The table below lists the change in volume per atom and distance to the site's neighbours of 18 point defects in crystals that contain silicon, calculated with SevenNet-0 in SevenNet 0.13.0.

| crystal | crystal structure | defect | change in volume (%) | mean distance to neighbours (Å) |
|---|---|---|---|---|
| Si5GeN8 | Pm | 6.25% C | 1.089 | 1.797 |
| HfSi2N4 | Cc | O-doped, cell of 28 atoms | 0.048 | 1.801 |
| Si3C5 | P-43m | Al-doped, cell of 64 atoms | 1.499 | 1.830 |
| TiSi3O8 | Immm | F-doped, cell of 36 atoms | 0.533 | 1.998 |
| Si3GeC2 | Imm2 | 10% N | 0.612 | 2.009 |
| HfSiC2 | P3m1 | 25% Ga | 2.686 | 2.058 |
| Ti2Si3C5 | P3m1 | 25% Nb | 0.891 | 2.092 |
| SiSnC2 | P3m1 | 8.33% Ga | 0.893 | 2.116 |
| Si | diamond | B-doped, cell of 32 atoms | -2.041 | 2.138 |
| Si9Ge | R3m | B-doped, cell of 30 atoms | -2.358 | 2.157 |
| SiGe | P3m1 | B-doped, cell of 24 atoms | -3.070 | 2.161 |
| Si2GeC | Pmn2_1 | 6.25% In | 2.733 | 2.240 |
| ScNi2Si2 | I4/mmm | 10% Co | -0.183 | 2.257 |
| LaFeSi | P4/nmm | Cr-doped, cell of 24 atoms | 0.270 | 2.392 |
| Si7Ge | P3m1 | Sb-doped, cell of 32 atoms | 1.071 | 2.561 |
| CoSi | P2_13 | 6.25% Al | 0.596 | 2.569 |
| Si2GeSn2 | Imm2 | 25% In | 6.221 | 2.744 |
| Pt2Si | P-62m | 8.33% Ni | -0.265 | 2.757 |

Within this table, knowing the distance to the site's neighbours of a crystal tells one little about its change in volume per atom. Si2GeSn2 with 25% In and Pt2Si with 8.33% Ni have nearly the same distance to the site's neighbours (2.744 Å and 2.757 Å), but clearly different changes in volume per atom (6.221 % and -0.265 %). At the upper end of the distance to the site's neighbours values is Pt2Si with 8.33% Ni with 2.757 Å. At the lower end is Si5GeN8 with 6.25% C with 1.797 Å.